This table covers 15 crystals of space group P2/c that contain oxygen. The columns give lattice parameter c and volume per atom, calculated with PBEsol using Quantum ESPRESSO 7.5.

```
crystal   c (Å)  volume per atom (Å³)
NiWO4      4.89                  10.4
LiGaW2O8   4.89                  10.7
ScTaO4     5.10                  11.6
TiSiO4     5.13                   9.9
NbSnO4     5.20                  12.3
YTaO4      5.28                  12.1
ZrSiO4     5.33                  11.2
LaTaO4     5.46                  13.6
LaNbO4     5.46                  13.5
HfTi3O8    5.61                  12.0
ZrGeO4     5.64                  12.3
HfTiO4     5.74                  12.6
ZrHfO4     5.99                  14.1
TaVBi2O8   6.18                  14.9
InCuO      6.56                  16.9
```

Where the volume per atom is larger, the lattice parameter c is usually larger too. NbSnO4 and HfTi3O8 go against the tendency. The volume per atom is larger for NbSnO4, at 12.3 Å³ against 12.0 Å³. Its lattice parameter c is still smaller, at 5.20 Å against 5.61 Å. InCuO has the largest volume per atom in the table, at 16.9 Å³. TiSiO4 has the smallest, at 9.9 Å³. In the series ScTaO4 11.6 Å³, YTaO4 12.1 Å³, LaTaO4 13.6 Å³, one element moves down a group. The volume per atom rises at each step.